This brief covers 9 crystals of space group P4/mmm that contain platinum. Their maximum atomic spin moment, lattice parameter a and Fermi velocity were calculated with PBEsol, run in GPAW 26.7.0.

| crystal | max. spin moment of an atom (μB) | a (Å) | mean Fermi velocity (×10⁵ m/s) |
|---|---|---|---|
| Al2CoPt | 0.73 | 2.9688 | 5.7 |
| Ni3Pt | 0.75 | 2.6127 | 2.4 |
| Fe2NiPt | 2.70 | 3.6405 | 4.2 |
| Fe3Pt | 2.79 | 2.8821 | 2.6 |
| FeNiPt2 | 3.08 | 3.8132 | 3.5 |
| LiFePt2 | 3.09 | 3.9500 | 3.6 |
| FeCuPt2 | 3.09 | 3.9044 | 3.6 |
| FePdPt2 | 3.16 | 3.8562 | 2.9 |
| Mn2NiPt | 3.35 | 3.8917 | 3.8 |

The largest maximum atomic spin moment belongs to Mn2NiPt and the smallest maximum atomic spin moment to Al2CoPt. Where the lattice parameter a is larger, the maximum atomic spin moment is mostly larger too. LiFePt2 and Mn2NiPt run against this: LiFePt2 has the larger lattice parameter a (3.9500 Å against 3.8917 Å), yet its maximum atomic spin moment is smaller, 3.09 μB against 3.35 μB.